**Computed maximum gap near the Fermi level and distance to the site's neighbours of selected point defects in crystals that contain scandium**

For this report I calculated the maximum gap near the Fermi level and distance to the site's neighbours of 6 point defects in crystals that contain scandium, using PBE in VASP 6.6.1, and the results are gathered in the table below.

| crystal | crystal structure | defect | max. gap near the Fermi level (eV) | mean distance to neighbours (Å) |
|---|---|---|---|---|
| Sc2Te2Se | – | 25% Ge, sheet | 0.36 | 2.61 |
| ScGa2InO6 | R3 | Si-doped, cell of 40 atoms | 2.47 | 1.87 |
| Sc2AlN3 | Immm | Sn-doped, cell of 30 atoms | 0.87 | 2.22 |
| ScAlN2 | P3m1 | 25% Si | 2.32 | 1.82 |
| Sc2Ge2S5 | – | 5% N, sheet | 1.22 | 2.50 |
| ScAlGa2O6 | R3 | Mg-doped, cell of 40 atoms | 3.74 | 2.09 |

Looking at the maximum gap near the Fermi level, the two ends of the range are Mg-doped ScAlGa2O6 at 3.74 eV and Sc2Te2Se with 25% Ge at 0.36 eV. There is a general tendency for the distance to the site's neighbours to be smaller where the maximum gap near the Fermi level is larger. Mg-doped ScAlGa2O6 and ScAlN2 with 25% Si are a case where the tendency fails, since Mg-doped ScAlGa2O6 has the larger maximum gap near the Fermi level (3.74 eV compared with 2.32 eV) but a distance to the site's neighbours that is larger (2.09 Å compared with 1.82 Å).